Calculations with LDA in SIESTA 5.4.2 were carried out for 7 crystals that contain selenium. The table lists the resulting volume per atom, elastic constant C12, elastic constant C11 and density.

| crystal | structure | volume per atom (Å³) | C12 (GPa) | C11 (GPa) | density (g/cm³) |
|---|---|---|---|---|---|
| ZrSe2 | fluorite | 22.7 | 61.5 | 173 | 6.07 |
| ZrSeS | P3m1 | 22.4 | 29.0 | 136 | 4.99 |
| ZrTiSe4 | P-3m1 | 22.0 | 25.8 | 119 | 5.73 |
| Al4Se3S | P3m1 | 23.4 | 27.1 | 100 | 3.35 |
| Zn2TeSe | P3m1 | 25.1 | 44.4 | 90 | 5.58 |
| Ga2TeSe | P-6m2 | 26.6 | 22.7 | 86 | 5.40 |
| MgCd2Se3 | P3m1 | 26.5 | 49.7 | 85 | 5.07 |

Ga2TeSe came out with the largest volume per atom, 26.6 Å³. At the other end, ZrTiSe4 gave 22.0 Å³. As a rule, where the volume per atom was larger, the elastic constant C11 was lower. Against the tendency, ZrSe2 shows a larger volume per atom than ZrTiSe4 (22.7 Å³ vs. 22.0 Å³), while its elastic constant C11 is higher (173 GPa vs. 119 GPa). Averaged over the 3 crystals that contain zirconium, the volume per atom was 22.4 Å³. For the rest it was 25.4 Å³.